Table of density, mean nearest-neighbour distance and band gap for crystals of space group Pm that contain indium

The table lists density, mean nearest-neighbour distance and band gap for 13 crystals of space group Pm that contain indium, calculated with r2SCAN in the unnamed plane-wave code.

| crystal | density (g/cm³) | mean nearest-neighbour distance (Å) | band gap (eV) |
|---|---|---|---|
| AlIn | 5.5 | 2.8843 | 0.00 |
| In4Ag3Sb | 7.9 | 2.8192 | 0.00 |
| Al2GaIn | 5.2 | 2.7862 | 0.00 |
| In2NiCuAgPd3 | 10.5 | 2.6991 | 0.00 |
| Al3Ga2InSb6 | 4.9 | 2.6738 | 0.87 |
| GaIn2BSb4 | 5.7 | 2.5309 | 0.00 |
| AlGa2InAs4 | 5.0 | 2.4715 | 0.61 |
| Al3Ga2InAs6 | 4.6 | 2.4639 | 1.36 |
| AlGa2InP4 | 3.9 | 2.3851 | 1.60 |
| Al3Ga2InP6 | 3.4 | 2.3749 | 1.77 |
| Sc4AlInN6 | 5.1 | 2.1951 | 1.28 |
| Y2ScIn3N6 | 5.9 | 2.1741 | 1.18 |
| Al3Ga2InN6 | 5.0 | 1.9141 | 2.31 |

- The 3 crystals that contain nitrogen have a mean band gap of 1.59 eV, the remaining ones a mean of 0.62 eV.
- Where the band gap is larger, the mean nearest-neighbour distance is mostly smaller.
- Against the trend, AlGa2InP4, although its band gap (1.60 eV) is larger than that of Y2ScIn3N6 (1.18 eV), has a mean nearest-neighbour distance of 2.3851 Å, which is larger than the 2.1741 Å of Y2ScIn3N6.